In this example we consider 7 films that contain cobalt. For each of them the density of states near the Fermi level and net spin moment per atom were calculated at the r2SCAN+rVV10 level using the unnamed code, and the results are collected in the following table. All structures had been relaxed beforehand, using r2SCAN.

```
crystal           crystal structure    film  DOS within 0.2 eV of the Fermi level (states/eV per atom)  net moment per atom (μB)
Fe6Co5Ni(010)                  Cmmm  17.8 Å                                                      0.601                     2.331
Fe2Co3Ge(10-10)               P-3m1  10.3 Å                                                      0.349                     1.818
FeCo8Ni3(10-10)               P-31m  11.1 Å                                                      0.803                     1.668
FeCo4Ni4(001)                I4/mmm   6.9 Å                                                      1.000                     1.497
Al5Co4Ru(101)                P4/mmm  11.2 Å                                                      0.345                     0.259
La2CoCuO6(11-20)                R-3   5.5 Å                                                      0.164                     0.216
Al5CoRu4(110)                P4/mmm   6.3 Å                                                      0.724                     0.176
```

Of the crystals in the table, Fe6Co5Ni(010) has the largest net spin moment per atom, 2.331 μB, and Al5CoRu4(110) has the smallest, 0.176 μB. Knowing the density of states near the Fermi level of a crystal in this table does not allow a reliable guess at its net spin moment per atom. Although Fe2Co3Ge(10-10) and Al5Co4Ru(101) have almost equal density of states near the Fermi level, 0.349 states/eV per atom and 0.345 states/eV per atom, their values of net spin moment per atom are clearly different, 1.818 μB and 0.259 μB.